Density of states near the Fermi level and distance to the site's neighbours of manganese-doped crystals

This table gives density of states near the Fermi level and distance to the site's neighbours for 6 manganese-doped crystals. The values are not measured. They were calculated with HISS, using the unnamed code.

| crystal | crystal structure | defect | DOS within 0.4 eV of the Fermi level (states/eV per atom) | mean distance to neighbours (Å) |
|---|---|---|---|---|
| WB2 | P6_3/mmc | Mn-doped, cell of 48 atoms | 0.21 | 2.2911 |
| TiCr2 | cubic Laves | Mn-doped, cell of 24 atoms | 0.35 | 2.3709 |
| NiSi2 | fluorite | Mn-doped, cell of 24 atoms | 0.14 | 2.4011 |
| VRh | P4/mmm | Mn-doped, cell of 32 atoms | 0.53 | 2.5674 |
| Al5Mo | P6_322 | Mn-doped, cell of 36 atoms | 0.16 | 2.7254 |
| Cu3Sn | P6_3/mmc | Mn-doped, cell of 24 atoms | 0.22 | 2.7669 |

Mn-doped Cu3Sn has the largest distance to the site's neighbours, 2.7669 Å. Mn-doped WB2 has the smallest, 2.2911 Å. In this table, the density of states near the Fermi level and the distance to the site's neighbours show no clear relation.